**Computed band gaps of crystals of three elements**

For 9 crystals of three elements, the table gives the band gaps as calculated with PBEsol+D3(BJ). The calculations were run in VASP 6.6.1. The crystal structures were relaxed beforehand with a different method, r2SCAN+D3(BJ). I added the mean atomic mass for comparison. It comes from the formula, not from the calculations.

```
crystal,structure,band gap (eV),mean atomic mass (u)
H2C7S6,P-1,1.0,18.6
Bi2Sb4Te9,Cm,0.2,136.9
ZnH6C2,P2_1/c,4.3,10.6
Te2H16C11,P-1,0.3,13.9
Ga5InTe6,Cm,0.9,102.4
GaIn3Te4,Pm,0.2,115.6
H16C11S2,P-1,1.6,7.3
Bi3SbTe6,Pm,0.3,151.4
H16Se2C11,P-1,1.3,10.6
```

On average, the band gap is 0.4 eV for the 5 crystals that contain tellurium and 2.0 eV for the remaining ones. On the whole, the band gap tends to be smaller where the mean atomic mass is higher. Compare Bi3SbTe6 and GaIn3Te4: the mean atomic mass is higher for Bi3SbTe6 (151.4 u, against 115.6 u), but the band gap is larger (0.3 eV, against 0.2 eV).

Measured band gaps are usually larger than those calculated with PBEsol+D3(BJ).